# Elastic constant C12, shear modulus and Debye temperature across crystals of three elements

The table below covers 13 crystals of three elements and gives the elastic constant C12, shear modulus and Debye temperature of each. PBEsol calculations in VASP supply every value.

| crystal | structure | C12 (GPa) | shear modulus (GPa) | elastic Debye temperature (K) |
|---|---|---|---|---|
| BaLiH3 | cubic perovskite | 15 | 43 | 464.66 |
| KBrF4 | I4/mcm | 18 | 9 | 217.33 |
| Ga2CdTe4 | I-4 | 19 | 17 | 182.73 |
| Ge4Te3S | R3m | 22 | 29 | 250.67 |
| Al2PbTe4 | I422 | 27 | 16 | 176.03 |
| Mg2SeS | R3m | 41 | 17 | 285.19 |
| Zr3HfC4 | Pm-3m | 107 | 176 | 653.10 |
| ScAlO3 | cubic perovskite | 114 | 139 | 896.30 |
| ZrPdSi | P-62m | 120 | 82 | 428.90 |
| LiLuO2 | I4_1/amd | 125 | 64 | 422.65 |
| NiAu2Sn | P4/mmm | 141 | 25 | 173.38 |
| ZrTaN2 | P-6m2 | 188 | 174 | 583.97 |
| TaW2C3 | P-6m2 | 236 | 243 | 598.70 |

TaW2C3 has the highest elastic constant C12 in the table, at 236 GPa, and BaLiH3 has the lowest, at 15 GPa. Crystals with a higher shear modulus mostly have a higher elastic constant C12 as well. BaLiH3 breaks the pattern relative to Al2PbTe4. Its shear modulus is higher (43 GPa against 16 GPa), while its elastic constant C12 is lower (15 GPa against 27 GPa). One more exception comes from Zr3HfC4 and NiAu2Sn. Although Zr3HfC4 has the higher shear modulus, 176 GPa compared with 25 GPa, its elastic constant C12 of 107 GPa is lower than the 141 GPa of NiAu2Sn. The 3 crystals that contain tellurium have a mean elastic constant C12 of 23 GPa. The others average 110 GPa.